**On the density and maximum zone-centre phonon frequency without LO shift of crystals of four elements**

For 10 crystals of four elements I calculated the density and maximum zone-centre phonon frequency without LO shift with MACE-MPA-0, using MACE 0.3.16, and the following table sets out the results. Keep in mind that some of these crystals exist only on paper, and calculations like these do not show which of them can be made.

```
crystal,density (g/cm³),"max. phonon at Γ, no LO shift (cm⁻¹)"
BaGaSnH (P3m1),5.577,1122
ZrSi6Ge3C4 (R3m),4.194,803
Ca2TiTaO6 (Fm-3m),5.408,801
SiGe3Sn2N8 (C2/m),6.432,740
Al3Sb2AsP4 (R3m),3.439,402
Al4Ga4Sb3As5 (Pm),4.542,334
Al2CuAg2Ir (P-4m2),7.972,290
Zn4TeSe2S (P3m1),4.953,286
Ti3VSi4Ge4 (Imm2),5.590,270
Mn2ZnCdSe4 (Pm),4.723,196
```

A plot of density against maximum zone-centre phonon frequency without LO shift for these crystals would show no clear trend. A near match in maximum zone-centre phonon frequency without LO shift, 290 cm⁻¹ for Al2CuAg2Ir and 286 cm⁻¹ for Zn4TeSe2S, does not carry over to the density, which is 7.972 g/cm³ and 4.953 g/cm³. At one end of the range in density stands Al2CuAg2Ir with 7.972 g/cm³, at the other Al3Sb2AsP4 with 3.439 g/cm³.